### Table of density and formation energy for crystals of space group P-6m2

For 13 crystals of space group P-6m2, the density and formation energy were calculated with PBEsol. The calculations were run in the unnamed plane-wave code, and the results are collected in the table.

```
crystal      density (g/cm³)  formation energy (eV/atom)
Hf3MoN4                 13.0                      -1.394
NiRu11                  12.3                       0.018
TaWMoAs3                11.7                      -0.266
Co12Pd3Ir               10.9                       0.100
NiCu11                   9.3                       0.018
ZnMoN2                   8.0                      -0.097
Cu2SeS                   6.5                      -0.088
AlInSn4As2               6.4                       0.031
Ti12Zn2TlSn              6.4                      -0.143
ThLuAl6                  6.0                      -0.375
BaSrNi2S6                4.5                      -0.956
Al4PS3N                  2.7                      -0.423
CaMg14Ta                 2.6                       0.127
```

When the formation energy and the density are compared across the table, no consistent relation is found. Among the listed crystals, the formation energy is highest for CaMg14Ta, at 0.127 eV/atom, and lowest for Hf3MoN4, at -1.394 eV/atom.